We list below the minimum direct gap, effective electron mass and formation energy of 18 crystals that contain calcium. None of these numbers is measured: all come from PBE+D3(BJ) calculations run in VASP.

```
crystal,structure,minimum direct gap (eV),electron mass (mₑ),formation energy (eV/atom)
CaB2I8,P-3m1,1.44,0.4,-0.58
CaHgCl4,P-4m2,1.80,0.4,-1.54
CaCdI4,C2/m,2.40,0.6,-1.39
CaGeF4,P4/nmm,4.21,0.8,-2.95
Ca6P3Br2Cl,P31m,2.14,0.8,-1.67
CaInH2N,P-6m2,0.61,0.1,0.10
Ca3Ga2Cl2O5,I4/mmm,3.37,0.4,-2.46
CaMg2Cl6,C2/m,5.10,0.6,-2.16
CaMgPI,R3m,2.36,0.5,-1.26
Ca4AsI5,I4/mmm,1.91,0.4,-1.69
CaMgPBr,R3m,2.05,0.5,-1.38
Cs2CaH2Cl2,P4/mmm,3.85,1.1,-1.35
CaMg2HgO4,R3m,1.44,0.4,-2.17
CaCdBr4,P2/m,2.99,0.4,-1.67
CaH2O2,P-3m1,4.31,0.5,-1.96
Ca2CdSnCl8,P4mm,2.39,0.4,-1.65
CaPbF4,P4/nmm,4.24,0.6,-2.99
Ca6Bi3Br2Cl,P31m,1.07,0.2,-1.35
```

The minimum direct gap is largest for CaMg2Cl6, at 5.10 eV, and smallest for CaInH2N, at 0.61 eV. As a rule of thumb, a larger minimum direct gap goes with a larger effective electron mass in this table, with some exceptions. CaH2O2 and Ca6P3Br2Cl go against this. Although CaH2O2 has the larger minimum direct gap of the two (4.31 eV and 2.14 eV), its effective electron mass of 0.5 mₑ is smaller than the 0.8 mₑ of Ca6P3Br2Cl. Ca3Ga2Cl2O5 and CaMgPBr also go against the tendency. Although Ca3Ga2Cl2O5 has the larger minimum direct gap (3.37 eV compared with 2.05 eV), its effective electron mass (0.4 mₑ) is smaller than that of CaMgPBr (0.5 mₑ).